### Comparing mean nearest-neighbour distance, density and Fermi velocity across crystals of space group P-6m2

We calculated the mean nearest-neighbour distance, density and Fermi velocity of 10 crystals of space group P-6m2 with r2SCAN+D3(BJ)-ATM. The calculations were run in the unnamed plane-wave code. The results are in the table.

| crystal | mean nearest-neighbour distance (Å) | density (g/cm³) | mean Fermi velocity (×10⁵ m/s) |
|---|---|---|---|
| ZnSiN2 | 1.8009 | 4.417 | 5.312 |
| ZnGeN2 | 1.8620 | 5.448 | 3.519 |
| Ti2SeS | 2.5011 | 5.457 | 2.399 |
| ZnSnN2 | 1.9795 | 6.021 | 2.986 |
| V2SeS | 2.4040 | 6.236 | 3.013 |
| AlCu2Ag | 2.4438 | 6.869 | 9.537 |
| Nb2SeS | 2.5388 | 7.452 | 4.825 |
| Cu2AgSn | 2.5288 | 8.386 | 9.878 |
| TaNbN2 | 2.2022 | 11.860 | 4.348 |
| Ta2SeS | 2.5237 | 12.086 | 5.603 |

- There is a trend in the table. Crystals with a larger mean nearest-neighbour distance tend to have a higher density.
- Compare Ti2SeS with TaNbN2. The mean nearest-neighbour distance is larger for Ti2SeS (2.5011 Å) than for TaNbN2 (2.2022 Å). But the density of Ti2SeS (5.457 g/cm³) is lower than that of TaNbN2 (11.860 g/cm³).
- Taking only the 3 crystals that contain zinc, the mean density is 5.295 g/cm³. Taking all the others, it is 8.335 g/cm³.
- For mean nearest-neighbour distance, Cu2AgSn and Ta2SeS are almost equal (2.5288 Å and 2.5237 Å). For density, they are clearly apart (8.386 g/cm³ and 12.086 g/cm³).
- In the series V2SeS 6.236 g/cm³, Nb2SeS 7.452 g/cm³, Ta2SeS 12.086 g/cm³, one element moves down its group. The density goes up every time.